## Table of band gaps for crystals of space group P-6m2 that contain oxygen

Calculated data: band gaps of 8 crystals of space group P-6m2 that contain oxygen. Method: PBEsol. Program: SIESTA. The calculations use structures relaxed beforehand with r2SCAN. The mean atomic mass is given for reference. It follows directly from the formula.

```
crystal    mean atomic mass (u)  band gap (eV)
LaYAu2O4                   85.7           2.72
ScAlIn2O6                  39.8           2.14
Al2CO                      20.5           1.82
ScGaIn2O6                  44.0           1.81
YGaIn2O6                   48.4           1.36
In2CdSiO6                  46.6           0.00
HfIn2CdO6                  61.7           0.00
In2CdSnO6                  55.7           0.00
```

Mean band gap: 0.00 eV for the 3 crystals that contain cadmium, 1.97 eV for the rest. The mean atomic mass does not follow the band gap in any clear way in these data.

The calculations say nothing about whether all these crystals can be made. Several are hypothetical.